Below are 19 crystals of space group Amm2 with their volume per atom, density and band gap, as calculated in VASP with MS2. Whether all of these crystals can be made is not something these calculations show, and a few of them exist only on paper.

```
crystal	volume per atom (Å³)	density (g/cm³)	band gap (eV)
ScNbPb2O6	13.933	7.73	2.864
Mg3CdSeS3	24.012	3.12	2.441
CaTiO3	11.569	3.90	2.374
BaTiO3	12.832	6.04	2.091
KNbO3	13.257	4.51	2.048
TiGeO3	12.019	4.66	1.925
Al4AsP3	21.011	2.72	1.690
Al2Ga2AsP3	20.881	3.59	1.669
Mg2CdHgSeS3	24.858	4.48	1.491
TiSnO3	12.352	5.77	1.153
Sr2TiPbO6	13.944	6.27	1.064
Ti3VW2N6	9.512	9.40	0.000
Ir2Ru	13.803	19.47	0.000
TiAl2CoNi2	12.260	6.28	0.000
IrRu5WMo	13.815	14.68	0.000
Ni2Ru	11.466	10.55	0.000
TaW2MoN4	10.224	14.22	0.000
CdHg3SeS3	26.688	6.92	0.000
TaW2MoP4	14.601	10.92	0.000
```

Looking at the 4 crystals that contain tungsten, their band gap averages 0.000 eV. The other crystals average 1.387 eV. There is a rough trend that the density is lower where the band gap is larger. ScNbPb2O6 and Mg2CdHgSeS3 do not follow this. The band gap of ScNbPb2O6 is larger (2.864 eV versus 1.491 eV), but its density of 7.73 g/cm³ is higher than the 4.48 g/cm³ of Mg2CdHgSeS3.